For 6 sheets that contain selenium, the band gap and layer spacing were calculated with PBEsol+D3 using SIESTA 5.4.2, and the results are collected below.

| crystal | form | band gap (eV) | layer spacing (Å) |
|---|---|---|---|
| Sn4Te3SeS4 | 2 layers | 0.00 | 5.9896 |
| BiSbSe3 | parallel, Se over a deeper Se | 0.35 | 9.3325 |
| ZnSnSe2 | 2 layers | 0.44 | 7.6304 |
| SnSe2 | 3 layers | 0.54 | 5.9046 |
| Ga2TeSe | 2 layers | 0.96 | 8.0556 |
| Ga4SeS3 | 2 layers | 1.96 | 7.6646 |

- Ga4SeS3 has the largest band gap in the table, at 1.96 eV, and Sn4Te3SeS4 the smallest, at 0.00 eV.
- Sorting the crystals by layer spacing does not bring any clear order into the band gap.
- The 3 crystals that contain tin have a mean band gap of 0.33 eV, the others one of 1.09 eV.
- ZnSnSe2 and Ga4SeS3 have nearly the same layer spacing (7.6304 Å and 7.6646 Å) but clearly different band gaps (0.44 eV and 1.96 eV).